For 10 crystals of space group P31m that contain phosphorus we have calculated the shear modulus, lattice parameter c and effective electron mass with r2SCAN, using the unnamed code, and the results are collected in the following table.

```
crystal        shear modulus (GPa)  c (Å)  electron mass (mₑ)
Al6Sb3AsP2                    38.3  6.824                0.17
Al3Ga2InP6                    48.9  6.422                0.31
Ga6PN5                        97.8  5.368                0.17
Ga2InB3P3N3                  109.6  5.456                0.23
AlGa2In3As3P3                 37.9  6.758                0.10
GaIn2B3P3N3                   93.2  5.568                0.20
GaIn5P6                       36.8  6.758                0.09
Al6Sb3As2P                    37.4  6.861                0.15
Al5InP6                       47.1  6.432                0.33
Ga6P5N                        62.5  6.138                0.15
```

Of the crystals in the table, Ga2InB3P3N3 has the highest shear modulus, 109.6 GPa, and GaIn5P6 the lowest, 36.8 GPa. On the whole, crystals with a higher shear modulus tend to have a smaller lattice parameter c, although the trend is not without exceptions. The tendency does not hold for Al6Sb3AsP2 and GaIn5P6. With a higher shear modulus (38.3 GPa against 36.8 GPa), Al6Sb3AsP2 still has a larger lattice parameter c (6.824 Å against 6.758 Å). For the 4 crystals that contain nitrogen, the mean shear modulus is 90.8 GPa, and for all the others it is 41.1 GPa. Calculations of this type leave open whether all the crystals listed can be made, and some of them have so far existed only on paper.